For 11 point defects in crystals that contain zinc, the table gives the change in volume per atom and maximum gap near the Fermi level. These are calculated values, obtained with PBEsol in VASP 6.6.1.

```
crystal      crystal structure                                             defect  change in volume (%)  max. gap near the Fermi level (eV)
ZnPbO2                  P4/nmm    12.5% Al, +2% biaxial strain in the (001) plane                   0.6                                 0.2
Y4MgZnS8                 F-43m                                            12.5% P                   0.7                                 0.3
ZnAl2Te2Se2                 C2                                             25% Si                   0.0                                 0.5
Zn6TeSe3S2                  Pm                         Cl-doped, cell of 24 atoms                   1.5                                 0.5
Mg3Zn3TeSe5               P31m                                           6.67% Sb                   1.3                                 1.2
MgZn3O4                   P3m1                         Li-doped, cell of 32 atoms                  −1.0                                 1.3
Zn2SeS                   I-42m                                            12.5% P                   0.0                                 1.4
MgZnSe2                     Cm                                            6.25% N                  −4.1                                 1.7
Mg2ZnO3                 I4/mmm  16.7% N, +0.75% biaxial strain in the (001) plane                   1.4                                 2.1
ZnBeO2                   I-42d                         Al-doped, cell of 32 atoms                   0.7                                 2.8
MgZnAl4O8                F-43m                                            3.12% N                   0.5                                 3.4
```

The change in volume per atom is largest for Cl-doped Zn6TeSe3S2, with 1.5 %, and smallest for MgZnSe2 with 6.25% N, with −4.1 %. We see no clear trend linking the change in volume per atom to the maximum gap near the Fermi level in this set.